# Substitution energy and density of states near the Fermi level across tantalum-doped crystals

For 11 tantalum-doped crystals I calculated the substitution energy and density of states near the Fermi level with PBEsol, using VASP, and collected the results in the table below.

| crystal | crystal structure | defect | substitution energy (eV) | DOS within 0.4 eV of the Fermi level (states/eV per atom) |
|---|---|---|---|---|
| Ti3WO8 | Cmmm | Ta-doped, cell of 24 atoms | 1.2 | 0.50 |
| Hf | hcp | Ta-doped, cell of 36 atoms | 0.6 | 0.93 |
| Hf2Ti2NbN5 | R3m | Ta-doped, cell of 40 atoms | 0.2 | 0.38 |
| Nb3ReSe8 | – | Ta-doped, sheet, cell of 36 atoms | 0.1 | 0.43 |
| Nb4Al2CN | P-3m1 | Ta-doped, cell of 32 atoms | 0.0 | 0.40 |
| Nb3B2 | P4/mbm | Ta-doped, cell of 30 atoms | 0.0 | 0.32 |
| WSi2 | I4/mmm | Ta-doped, cell of 27 atoms | -0.2 | 0.17 |
| Ru7Mo | Cmm2 | Ta-doped, cell of 32 atoms | -0.5 | 0.82 |
| Co2Mo | I4_1/amd | Ta-doped, −1.2% biaxial strain in the (001) plane, cell of 24 atoms | -0.8 | 1.57 |
| W2MoN3 | P-6m2 | Ta-doped, cell of 24 atoms | -2.2 | 0.44 |
| HfWO4 | Cmmm | Ta-doped, cell of 24 atoms | -3.2 | 0.52 |

- If you sort by density of states near the Fermi level, Ta-doped Co2Mo comes out on top with 1.57 states/eV per atom and Ta-doped WSi2 at the bottom with 0.17 states/eV per atom.
- Substitution energy and density of states near the Fermi level don't seem to be connected in any obvious way here.
- Splitting the table helps here: 3 crystals contain molybdenum, with a mean density of states near the Fermi level of 0.94 states/eV per atom, while the others average 0.46 states/eV per atom.

All defects here are neutral. Their energies refer to atoms exchanged with the pure elements.